Each row of the table is one of 11 films with (110) faces that contain palladium. The columns give mean nearest-neighbour distance and net spin moment per atom, calculated with PBEsol and the unnamed program.

\begin{tabular}{lrrrr}
\hline
crystal & crystal structure & film & mean nearest-neighbour distance (Å) & net moment per atom (μB) \\
\hline
Ni6PdPt(110) & – & 8 Å, Pt at the surface & 2.455 & 0.62 \\
Mn2CrFePd2Si2(110) & – & 8 Å, Cr at the surface & 2.471 & 1.53 \\
Ni3Pd(110) & Pmmm & 8.3 Å & 2.440 & 0.62 \\
VMnNiPd(110) & – & 8 Å, V at the surface & 2.469 & 1.50 \\
Ni5Pd3Pt2(110) & – & 9 Å, Pt at the surface & 2.558 & 0.56 \\
NiAuPd2(110) & – & 8 Å, Au at the surface & 2.587 & 0.30 \\
Ti3Au2Pd(110) & – & 7 Å, Pd at the surface & 2.609 & 0.30 \\
Fe3Co5Pd2(110) & – & 10 Å, Pd at the surface & 2.381 & 1.74 \\
Ni6AuPd(110) & – & 8 Å, Au at the surface & 2.444 & 0.54 \\
LiMnPd2(110) & Heusler & 8.5 Å & 2.571 & 1.16 \\
MnCoNiPd(110) & Pmm2 & 4.2 Å & 2.409 & 1.66 \\
\hline
\end{tabular}

Next we compare the mean nearest-neighbour distance with the net spin moment per atom. Crystals with a larger mean nearest-neighbour distance mostly have a smaller net spin moment per atom. An example against the trend is LiMnPd2(110) compared with Ni6AuPd(110). With 2.571 Å against 2.444 Å, LiMnPd2(110) has the larger mean nearest-neighbour distance. Its net spin moment per atom, however, is larger: 1.16 μB against 0.54 μB.